### Overview of density of states near the Fermi level and work function in films with (110) faces that contain lithium

This table collects calculated density of states near the Fermi level and work function for 10 films with (110) faces that contain lithium. The calculations used PBE and were carried out in CP2K. All structures had previously been relaxed with PBEsol.

```
crystal        crystal structure                     film  DOS within 0.2 eV of the Fermi level (states/eV per atom)  work function (eV)
Li2ScAg2(110)               C2/m                    6.9 Å                                                       0.69               2.867
LiZn(110)              CsCl type                    4.3 Å                                                       0.56               2.997
Li(110)                      bcc                    7.3 Å                                                       0.52               3.291
LiIn(110)                      –  10 Å, Li at the surface                                                       0.42               3.341
Li2GaRh(110)               F-43m                    4.2 Å                                                       0.46               3.407
LiHf2Cd(110)                   –   9 Å, Li at the surface                                                       1.04               3.416
Li2GaIr(110)               F-43m                    4.2 Å                                                       0.40               3.454
Li2CdAg(110)               F-43m                    9.1 Å                                                       0.52               3.781
LiAg2Sn(110)             Heusler                    4.6 Å                                                       0.34               3.859
LiInAgPd(110)              F-43m                    4.5 Å                                                       0.31               4.077
```

There is an inverse tendency: where the work function is larger, the density of states near the Fermi level is usually lower. One exception is LiHf2Cd(110) compared with Li(110). Its work function of 3.416 eV exceeds the 3.291 eV of Li(110), while its density of states near the Fermi level of 1.04 states/eV per atom is higher than the 0.52 states/eV per atom of Li(110). Li2CdAg(110) and LiIn(110) also run against the tendency. The work function of Li2CdAg(110) is larger, at 3.781 eV compared with 3.341 eV, but its density of states near the Fermi level, 0.52 states/eV per atom, is higher than that of LiIn(110) (0.42 states/eV per atom). The density of states near the Fermi level ranges from 0.31 states/eV per atom for LiInAgPd(110) to 1.04 states/eV per atom for LiHf2Cd(110).